Calculations with LDA, carried out in PySCF, gave the densities of states near the Fermi level of 9 crystals of two elements shown in the table. Structural relaxation had been carried out beforehand with PBEsol, and those structures were used without change. Unlike the other columns, the mean atomic mass was derived from the chemical formula rather than from the calculations.

| crystal | DOS within 0.2 eV of the Fermi level (states/eV per atom) | mean atomic mass (u) |
|---|---|---|
| GdAl2 (cubic Laves) | 0.421 | 70.40 |
| AlSb (Cmcm) | 0.336 | 74.37 |
| Ge2Sn (P-3m1) | 0.051 | 87.99 |
| TaN (WC type) | 0.028 | 97.48 |
| GeTe (NiAs type) | 0.159 | 100.11 |
| TaNb3 (Fm-3m) | 1.421 | 114.92 |
| La8Te (P-62m) | 1.389 | 137.65 |
| GePb (zinc blende) | 0.146 | 139.91 |
| InAu3 (P-6m2) | 0.259 | 176.43 |

- The density of states near the Fermi level was highest for TaNb3 (1.421 states/eV per atom) and lowest for TaN (0.028 states/eV per atom).
- Within this table, the mean atomic mass could not be predicted from the density of states near the Fermi level.
- Grouping the crystals showed that the 3 that contain germanium had an average density of states near the Fermi level of 0.119 states/eV per atom, while the remaining ones had an average of 0.642 states/eV per atom.